### A comparison of maximum zone-centre phonon frequency without LO shift and formation energy among crystals of space group P4/nmm

The following table summarises calculated maximum zone-centre phonon frequency without LO shift and formation energy for 8 crystals of space group P4/nmm, obtained with PBE in GPAW. The mean atomic mass listed in the table is obtained from the formula, not from the calculations.

| crystal | max. phonon at Γ, no LO shift (cm⁻¹) | formation energy (eV/atom) | mean atomic mass (u) |
|---|---|---|---|
| NaAuTe | 144.1 | -0.44 | 115.85 |
| MnWAs | 310.8 | 0.16 | 104.57 |
| SrAgSeBr | 163.8 | -1.24 | 88.59 |
| MnGeSn | 201.4 | 0.10 | 82.09 |
| TiCu | 297.9 | -0.14 | 55.71 |
| NaCuSe | 172.6 | -0.60 | 55.17 |
| BeInP | 544.7 | -0.12 | 51.60 |
| CaClF | 325.8 | -3.17 | 31.51 |

Of the crystals listed, BeInP has the highest maximum zone-centre phonon frequency without LO shift (544.7 cm⁻¹), while the lowest maximum zone-centre phonon frequency without LO shift belongs to NaAuTe (144.1 cm⁻¹). Sorting the crystals by mean atomic mass reveals a general tendency for the maximum zone-centre phonon frequency without LO shift to be lower where the mean atomic mass is higher. The trend does not hold for every pair. For MnWAs the mean atomic mass is 104.57 u, higher than the 55.17 u of NaCuSe, but the maximum zone-centre phonon frequency without LO shift of MnWAs is 310.8 cm⁻¹, which is higher than the 172.6 cm⁻¹ found for NaCuSe.